# Computed ionisation energy and band gap of films with (110) faces

In GPAW 26.7.0, we ran HSE06@PBE calculations on 15 films with (110) faces. The table holds the resulting ionisation energy and band gap. For the structure relaxation, PBE was used, which is not the method behind the values shown here.

```
crystal          crystal structure                     film  ionisation energy (eV)  band gap (eV)
RbNaHI(110)                   P4mm                   12.3 Å                    5.42           4.10
Pb2SeS(110)                 P4/mmm                   12.2 Å                    4.80           1.61
BaCl2(110)                       –  10 Å, Ba at the surface                    7.23           6.03
Na2Se(110)            antifluorite                    9.7 Å                    5.26           2.85
Na2LiGaAs2(110)               Cmce                    4.6 Å                    4.19           1.41
NaCl(110)                rock salt                   16.1 Å                    7.31           5.61
CdTe(110)              zinc blende                   11.7 Å                    5.70           1.87
CdSe(110)                        –  13 Å, Se at the surface                    6.25           1.81
AlN(110)               zinc blende                    7.8 Å                    6.40           3.53
YN(110)                  rock salt                    6.9 Å                    3.55           1.92
CsTlBrCl(110)                 P4mm                   10.3 Å                    5.82           3.96
MgO(110)                 rock salt                   10.5 Å                    6.00           3.62
SnPbO2(110)                   Imma                    3.9 Å                    5.50           2.22
Ta2O5(110)                    Cmmm                   14.9 Å                    7.68           4.13
BaSrO2(110)                 P4/mmm                    8.2 Å                    4.25           3.18
```

In most cases, the crystals whose ionisation energy is higher are also those whose band gap is larger. One exception is CdSe(110), whose ionisation energy of 6.25 eV is higher than the 5.42 eV of RbNaHI(110), whilst its band gap, 1.81 eV, is smaller than 4.10 eV. The band gap ranges from 1.41 eV for Na2LiGaAs2(110) to 6.03 eV for BaCl2(110).